I calculated the Fermi velocity and density of states near the Fermi level for 7 crystals of the CsCl type with PBE, using Elk 10.4.9, and put the results in the table below. Structural relaxation was done separately, with PBEsol, before any of these values were calculated. The mean atomic mass column comes straight from the formula, not from the calculations.

| crystal | mean Fermi velocity (×10⁵ m/s) | DOS within 0.2 eV of the Fermi level (states/eV per atom) | mean atomic mass (u) |
|---|---|---|---|
| PtSi | 9.7 | 0.327 | 111.6 |
| LiPb | 14.0 | 0.341 | 107.1 |
| MnMo | 3.5 | 1.411 | 75.4 |
| CoGe | 3.3 | 0.683 | 65.8 |
| BePd | 6.0 | 0.406 | 57.7 |
| YMg | 2.9 | 1.234 | 56.6 |
| TiCo | 3.4 | 1.010 | 53.4 |

The density of states near the Fermi level and the Fermi velocity tend to move in opposite directions here. Where the density of states near the Fermi level is higher, the Fermi velocity is usually lower. A case that breaks the pattern is MnMo. Its density of states near the Fermi level is higher than that of CoGe (1.411 states/eV per atom vs. 0.683 states/eV per atom), and still its Fermi velocity is higher, 3.5 ×10⁵ m/s against 3.3 ×10⁵ m/s for CoGe. At the top end for density of states near the Fermi level is MnMo with 1.411 states/eV per atom. At the bottom is PtSi with 0.327 states/eV per atom.